**Crystals of space group Pmmm: minimum optical phonon frequency, shear modulus, Debye temperature and longitudinal speed of sound**

The minimum optical phonon frequency, shear modulus, Debye temperature and longitudinal speed of sound of 12 crystals of space group Pmmm follow. They were calculated with UPET 0.3.1, using PET-OMat-S.

| crystal | min. optical phonon at Γ (cm⁻¹) | shear modulus (GPa) | elastic Debye temperature (K) | longitudinal speed of sound (km/s) |
|---|---|---|---|---|
| TaCoIrRu | 116 | 142.4 | 412.84 | 5.4 |
| Zr5HfN6 | 101 | 129.8 | 572.10 | 7.1 |
| YSc2InN4 | 112 | 107.4 | 613.86 | 7.4 |
| Ni2CuIr | 113 | 87.9 | 380.06 | 5.0 |
| FeNi2Pt | 113 | 80.0 | 366.57 | 4.9 |
| MnFe2Ni5Pd4 | 86 | 74.3 | 396.39 | 5.3 |
| AlCoCu | 101 | 57.2 | 430.40 | 5.8 |
| Mn2Al4NiAg | 72 | 55.0 | 427.61 | 5.9 |
| AlNiCu | 88 | 48.9 | 399.54 | 5.6 |
| LiLaCdP2 | 50 | 32.3 | 301.08 | 4.4 |
| LiLaCdAs2 | 40 | 27.8 | 251.91 | 3.9 |
| LiLaCdSb2 | 22 | 23.2 | 213.05 | 3.4 |

The Debye temperature is highest for YSc2InN4, 613.86 K, and lowest for LiLaCdSb2, 213.05 K. As a rule, the longitudinal speed of sound is higher where the Debye temperature is higher. The rule is not strict. Not every pair fits. For TaCoIrRu the Debye temperature is 412.84 K and the longitudinal speed of sound is 5.4 km/s. For AlNiCu they are 399.54 K and 5.6 km/s. The longitudinal speed of sound of TaCoIrRu is lower, although its Debye temperature is higher.